**Crystals that contain germanium and their calculated cohesive energies**

Listed below are the cohesive energies of 7 crystals that contain germanium. The values were calculated with the unnamed code at the AFQMC level. The crystal structures were not relaxed in these calculations but taken from a prior relaxation with r2SCAN. The mean atomic mass is not a calculated result but follows directly from the chemical formula.

```
crystal    structure  mean atomic mass (u)  cohesive energy (eV/atom)
Ca2SiGeN4        I-4                 29.61                       5.07
Sr2SiGeN4        I-4                 41.50                       4.95
AgGeBO4          I-4                 36.47                       5.17
Ca2SiGeO6      Fm-3m                 27.69                       5.69
Sr2SiGeO6      Fm-3m                 37.19                       5.64
Ba2SiGeN4        I-4                 53.93                       4.92
Cd2SiGeN4        I-4                 47.70                       4.22
```

With 5.69 eV/atom, the cohesive energy of Ca2SiGeO6 is the highest in the set. The lowest cohesive energy, 4.22 eV/atom, is calculated for Cd2SiGeN4. As a general tendency, crystals whose mean atomic mass is higher have a lower cohesive energy. An exception is provided by Sr2SiGeO6 and Ca2SiGeN4: Sr2SiGeO6 has the higher mean atomic mass (37.19 u against 29.61 u), yet its cohesive energy is higher (5.64 eV/atom against 5.07 eV/atom). For the 3 crystals that contain oxygen, the cohesive energy averages 5.50 eV/atom, against 4.79 eV/atom for all other entries. For the series Ca2SiGeN4 5.07 eV/atom, Sr2SiGeN4 4.95 eV/atom, Ba2SiGeN4 4.92 eV/atom, obtained by moving one element down its group, each step is accompanied by a decrease in cohesive energy.

Calculations of this kind do not indicate whether all of the listed crystals can be prepared, and some have been proposed only in theory.